The layer spacing and energy above the bulk of 13 sheets that contain selenium fill the table below. None of these numbers is measured. VASP 6.6.1 computes them all with r2SCAN+rVV10.

| crystal | form | layer spacing (Å) | energy above the bulk (J/m²) |
|---|---|---|---|
| LuTaSe2S2 | 2 layers | 5.98 | 0.33 |
| Sn2SeS | 4 layers | 5.69 | 0.50 |
| Hf2TeSe2S | 4 layers | 6.45 | 0.29 |
| ZrSnSe4 | 4 layers | 6.24 | 0.30 |
| MoSe2 | 3 layers | 6.57 | 0.38 |
| SiSeS | 5 layers | 6.03 | 0.31 |
| Sn2TeSe | 2 layers | 5.99 | 0.48 |
| SnSeS | 2 layers | 6.13 | 0.28 |
| SnSe | 3 layers | 5.78 | 0.50 |
| MoTeSe | 3 layers | 6.84 | 0.44 |
| InSe | 2 layers | 8.50 | 0.24 |
| GeBi2Se4 | 2 layers | 13.46 | 0.36 |
| Ge5Sn3Se4S4 | 2 layers | 11.04 | 0.52 |

We find no obvious pattern linking the energy above the bulk to the layer spacing across the table. The largest layer spacing belongs to GeBi2Se4 (13.46 Å) and the smallest to Sn2SeS (5.69 Å).